**Computed values for point defects in crystals that contain oxygen: maximum atomic spin moment and gap between filled and empty levels**

For each of 8 point defects in crystals that contain oxygen, the table gives the maximum atomic spin moment and gap between filled and empty levels as calculated with LDA in CP2K. The geometries were taken from an earlier relaxation with PBE+D3(BJ).

```
crystal,crystal structure,defect,max. spin moment of an atom (μB),gap between filled and empty levels (eV)
CdH2O2,P-3m1,25% Ag,0.42,0.000
AlInO3,R3m,4.76% N,0.49,0.000
NaBH8O7,P-1,"H vacancy (site 2 of 8), cell of 33 atoms",0.57,0.522
NiO2,P-3m1,"Ni vacancy, −0.5% biaxial strain in the (0001) plane, cell of 26 atoms",0.59,0.038
V2O5,Pmmn,5% N,0.74,0.081
CrO3,Ama2,"N-doped, cell of 32 atoms",0.75,0.881
HgO,Pnma,"N-doped, cell of 32 atoms",0.80,0.429
Ge2CO2,I-4m2,"N-doped, −0.5% biaxial strain in the (001) plane, cell of 25 atoms",0.87,0.781
```

At 0.87 μB, the maximum atomic spin moment of N-doped Ge2CO2 is the largest in the table. The maximum atomic spin moment of CdH2O2 with 25% Ag, at 0.42 μB, is the smallest. Where the maximum atomic spin moment is larger, the gap between filled and empty levels is generally larger too. V2O5 with 5% N is an exception: its maximum atomic spin moment is larger than that of the H vacancy in NaBH8O7 (0.74 μB against 0.57 μB), yet its gap between filled and empty levels is smaller (0.081 eV against 0.522 eV). With maximum atomic spin moments of 0.74 μB and 0.75 μB, V2O5 with 5% N and N-doped CrO3 are hardly distinguishable by maximum atomic spin moment, yet the gap between filled and empty levels is 0.081 eV for the one and 0.881 eV for the other.